This table summarizes density of states near the Fermi level and work function of 13 films that contain tantalum, as computed at the PBE level with SIESTA 5.4.2.

| crystal | crystal structure | film | DOS within 0.2 eV of the Fermi level (states/eV per atom) | work function (eV) |
|---|---|---|---|---|
| Ta2Ni(101) | I4/mcm | 3.8 Å | 1.25 | 3.747 |
| Ta2W(110) | P4/mmm | 6.9 Å | 1.16 | 4.420 |
| TaWMo(100) | Fmm2 | 7.9 Å | 1.01 | 3.382 |
| TaVP2(010) | Imm2 | 4.9 Å | 0.89 | 4.489 |
| Ta3W2N5(10-10) | – | 8 Å, W at the surface | 0.73 | 4.272 |
| TaSi2(0001) | P6_222 | 4.4 Å | 0.59 | 4.210 |
| TaAl(110) | P4/mmm | 9.9 Å | 0.59 | 3.790 |
| TiTaAl8(110) | P2/m | 7.6 Å | 0.56 | 3.952 |
| HfTaN2(11-20) | P-6m2 | 7.6 Å | 0.54 | 3.602 |
| Ta3B2(100) | P4/mbm | 12.4 Å | 0.48 | 3.623 |
| ZrTaC2(110) | P4/mmm | 6.9 Å | 0.28 | 3.166 |
| TiTaNbC3(010) | Imm2 | 6.6 Å | 0.24 | 3.363 |
| TaWO4(100) | P-42_1m | 9.9 Å | 0.23 | 4.715 |

The tabulated values show no consistent link between density of states near the Fermi level and work function.